## The Poisson's ratio and formation energy of crystals of space group C2 that contain oxygen

For 12 crystals of space group C2 that contain oxygen we have calculated the Poisson's ratio and formation energy with MACE-MPA-0, using MACE 0.3.16, and the results are collected in the following table.

| crystal | Poisson's ratio | formation energy (eV/atom) |
|---|---|---|
| TiGe2O6 | 0.1812 | -2.26 |
| LiAl4Ag3O8 | 0.3403 | -2.22 |
| LaY2ScSi4O14 | 0.3312 | -3.35 |
| SiSn3O8 | 0.3113 | -1.94 |
| Li4ZrPbO6 | 0.2851 | -2.18 |
| Na4TiSnO6 | 0.2385 | -2.18 |
| Ta3NbGa4O16 | 0.3157 | -2.55 |
| Lu2TaNbO8 | 0.3071 | -3.38 |
| YInSi2O7 | 0.3120 | -2.89 |
| Zn2GeO3 | 0.3513 | -1.37 |
| LaYTaNbO8 | 0.3110 | -3.34 |
| LuInSi2O7 | 0.3064 | -2.93 |

One looks in vain here for a clear link between the formation energy and the Poisson's ratio. Of all the crystals in the table, Zn2GeO3 has the highest Poisson's ratio, 0.3513, and TiGe2O6 the lowest, 0.1812. For LiAl4Ag3O8 the formation energy is -2.22 eV/atom, for Na4TiSnO6 it is -2.18 eV/atom, hardly different. The Poisson's ratio of the two, 0.3403 and 0.2385, differs clearly.